### Calculated gap between filled and empty levels, change in volume per atom and distance to the site's neighbours for point defects in crystals that contain selenium

For 8 point defects in crystals that contain selenium, gap between filled and empty levels, change in volume per atom and distance to the site's neighbours were calculated with r2SCAN+D3(BJ) using the unnamed code. The results are listed below.

| crystal | crystal structure | defect | gap between filled and empty levels (eV) | change in volume (%) | mean distance to neighbours (Å) |
|---|---|---|---|---|---|
| SiSe2 | Ibam | Sb-doped, cell of 48 atoms | 0.536 | 1.232 | 2.61 |
| MoSe2 | P6_3/mmc | Si-doped, cell of 24 atoms | 0.430 | -0.049 | 2.39 |
| In2SeS | P6_3mc | N-doped, cell of 32 atoms | 0.096 | -2.170 | 2.17 |
| InSe | R3m | Ti-doped, cell of 28 atoms | 0.677 | -3.664 | 2.65 |
| MoSeS | P6_3mc | Nb-doped, cell of 24 atoms | 0.000 | 0.476 | 2.50 |
| Mo4TeSe4S3 | Pm | As-doped, cell of 24 atoms | 0.000 | -1.026 | 2.52 |
| Zn5HgSeS5 | P3m1 | P-doped, cell of 48 atoms | 0.000 | -0.015 | 2.30 |
| Sb2Te2Se | R-3m | Mn-doped, cell of 35 atoms | 0.000 | -1.590 | 2.81 |

The 4 entries that contain sulfur have an average gap between filled and empty levels of 0.024 eV, compared with 0.411 eV for all other entries. In this table, gap between filled and empty levels and change in volume per atom show no clear relation.